Calculated effective hole mass and elastic constant C12 of crystals that contain mercury

For 10 crystals that contain mercury, the effective hole mass and elastic constant C12 were calculated with PBEsol in GPAW. The results follow.

```
crystal,structure,hole mass (mₑ),C12 (GPa)
MgZnHgTe3,P3m1,0.13,30.4
KLiHgTe2,I-4m2,0.16,6.9
ZnHgS2,P3m1,0.19,50.7
MgHg2S3,I-4m2,0.21,39.0
MgHgS2,P6_3mc,0.30,51.8
BeHgS2,R3m,0.34,43.3
Mg2HgSe2S,I-4m2,0.35,35.3
Cs2HgSnTe4,I-42m,0.48,10.5
Li2HgI4,P-42m,0.61,8.6
Mg3HgS4,P-4m2,0.63,37.5
```

Within this set, the effective hole mass does not follow the elastic constant C12 in any recognizable way. The elastic constant C12 ranges from 6.9 GPa for KLiHgTe2 to 51.8 GPa for MgHgS2.